### Crystals that contain vanadium: formation energy, density and mean nearest-neighbour distance

In this exercise we work with 6 crystals that contain vanadium, whose formation energy, density and mean nearest-neighbour distance were computed at the r2SCAN level in the unnamed plane-wave code.

| crystal | formation energy (eV/atom) | density (g/cm³) | mean nearest-neighbour distance (Å) |
|---|---|---|---|
| V6GeSn (Pm-3) | -0.23 | 7.29 | 2.4028 |
| TaVMoC2 (R3m) | -0.47 | 10.21 | 2.1131 |
| V3B2 (P4/mbm) | -0.80 | 5.93 | 2.0811 |
| V3CN2 (C2/m) | -0.98 | 6.12 | 2.0243 |
| Ta3V2N5 (P-6m2) | -1.29 | 11.94 | 2.1547 |
| NaCa2V3O10 (P4/mmm) | -2.70 | 3.63 | 1.9393 |

The density ranges from 3.63 g/cm³ for NaCa2V3O10 up to 11.94 g/cm³ for Ta3V2N5. Mean nearest-neighbour distance and density tend to move together here, a larger mean nearest-neighbour distance mostly coming with a higher density. Compare V6GeSn with TaVMoC2. With 2.4028 Å against 2.1131 Å, V6GeSn has the larger mean nearest-neighbour distance, and still its density is lower: 7.29 g/cm³ against 10.21 g/cm³.